### A survey of Poisson's ratio, transverse speed of sound and density in crystals that contain yttrium

Listed below are 12 crystals that contain yttrium together with their Poisson's ratio, transverse speed of sound and density, as calculated with PET-OMat-S in UPET 0.3.1.

| crystal | structure | Poisson's ratio | transverse speed of sound (km/s) | density (g/cm³) |
|---|---|---|---|---|
| YScN2 | Cm | 0.20 | 4.973 | 5.1 |
| CaY2Se4 | P2/m | 0.23 | 2.435 | 4.4 |
| YIn2N3 | C2/c | 0.27 | 3.479 | 7.3 |
| YSc4B2N7 | Cm | 0.27 | 4.115 | 3.8 |
| YScIn2N4 | Pmm2 | 0.27 | 3.608 | 6.6 |
| YAlIn2N4 | C2/m | 0.27 | 3.607 | 6.7 |
| YIrC2 | Amm2 | 0.31 | 2.825 | 9.3 |
| Y2MgNiCu | Cmmm | 0.32 | 2.232 | 5.1 |
| Na3CaYS4 | P-43m | 0.33 | 2.549 | 2.2 |
| YAuSe2 | P3m1 | 0.34 | 1.235 | 6.6 |
| YRe2GeC | Cmcm | 0.35 | 2.388 | 11.1 |
| YSb | zinc blende | 0.47 | 0.760 | 4.2 |

Of the crystals in the table, YRe2GeC has the highest density, at 11.1 g/cm³, and Na3CaYS4 the lowest, at 2.2 g/cm³. Knowing the density of a crystal here tells us little about its Poisson's ratio, since the two do not appear to be related in any clear way.